For 9 point defects in crystals that contain scandium, the defect formation energy, maximum shift of a host atom and outward shift of the neighbours were calculated with MACE-MPA-0, using MACE. The table collects the results.

\begin{tabular}{lrrrrr}
\hline
crystal & crystal structure & defect & defect formation energy (eV) & max. shift of a host atom (Å) & mean outward shift of neighbours (Å) \\
\hline
Sc2GaInO6 & R3 & Ga vacancy, cell of 39 atoms & 7.80 & 0.27 & 0.242 \\
YSc2InN4 & I-4m2 & Sc vacancy (site 1 of 2), +2.25\% biaxial strain in the (001) plane, cell of 31 atoms & 7.56 & 0.20 & 0.175 \\
Ba2ScTaO6 & P4/mmm & O vacancy (next to 1 Sc and 1 Ta), cell of 29 atoms & 6.05 & 0.16 & 0.093 \\
YSc5N6 & P-3m1 & N vacancy (site 3 of 3), cell of 35 atoms & 3.06 & 0.15 & 0.144 \\
Sc8Se & P-62m & Sc vacancy (12-fold site), cell of 26 atoms & 1.23 & 0.12 & 0.015 \\
ScGaN2 & P3m1 & Ga-on-Sc antisite, cell of 36 atoms & 2.37 & 0.10 & -0.094 \\
ScZr2CN2 & P3m1 & C vacancy, cell of 23 atoms & 1.43 & 0.09 & 0.083 \\
Sc2PBr3 & P4/mmm & Br vacancy (4-fold site), cell of 23 atoms & 2.93 & 0.07 & 0.034 \\
ScAu3 & P6\_3/mmc & Au-on-Sc antisite, cell of 24 atoms & -0.07 & 0.06 & 0.021 \\
\hline
\end{tabular}

There is a tendency for the defect formation energy to be higher in crystals whose maximum shift of a host atom is larger. The tendency does not hold for the Sc vacancy in Sc8Se and the Br vacancy in Sc2PBr3. The maximum shift of a host atom of the Sc vacancy in Sc8Se is larger (0.12 Å against 0.07 Å), but its defect formation energy is lower (1.23 eV against 2.93 eV). Of all entries, the Ga vacancy in Sc2GaInO6 shows the largest maximum shift of a host atom and the Au-on-Sc antisite in ScAu3 the smallest maximum shift of a host atom. The energies below are for neutral defects, measured against the pure elements as the source and sink of atoms.